Point defects in crystals that contain manganese: defect formation energy and outward shift of the neighbours

What follows are the calculated defect formation energy and outward shift of the neighbours of 11 point defects in crystals that contain manganese. The method was PBEsol, and the program was VASP 6.6.1.

| crystal | crystal structure | defect | defect formation energy (eV) | mean outward shift of neighbours (Å) |
|---|---|---|---|---|
| MnCoNi6 | P4/mmm | Ni-on-Co antisite, cell of 32 atoms | -0.007 | 0.008 |
| MnCrB2 | Amm2 | Mn-on-Cr antisite, cell of 24 atoms | 0.075 | -0.009 |
| Mn2SeS | R-3m | Mn vacancy, cell of 27 atoms | 0.365 | 0.075 |
| ZrMn2 | cubic Laves | Zr-on-Mn antisite, cell of 24 atoms | 0.960 | 0.118 |
| MnPd | CsCl type | Pd vacancy, cell of 31 atoms | 1.536 | -0.121 |
| Mn2ZnTe3 | P-3m1 | Mn-on-Te antisite (next to 3 Mn and 3 Zn), cell of 24 atoms | 1.901 | -0.874 |
| MnGeO3 | R-3 | Ge vacancy, cell of 39 atoms | 1.999 | 0.227 |
| MnGa4 | Im-3m | Mn vacancy, cell of 29 atoms | 2.348 | -0.098 |
| CsMnCl3 | R3m | Mn vacancy (site 3 of 3), cell of 29 atoms | 2.387 | 0.129 |
| Mn3W3C | Fd-3m | Mn vacancy (12-fold site), cell of 27 atoms | 2.530 | -0.023 |
| Ba3Mn2O8 | R-3m | O vacancy (5-fold site), cell of 25 atoms | 3.909 | 0.851 |

Knowing the defect formation energy of a crystal here says little about its outward shift of the neighbours.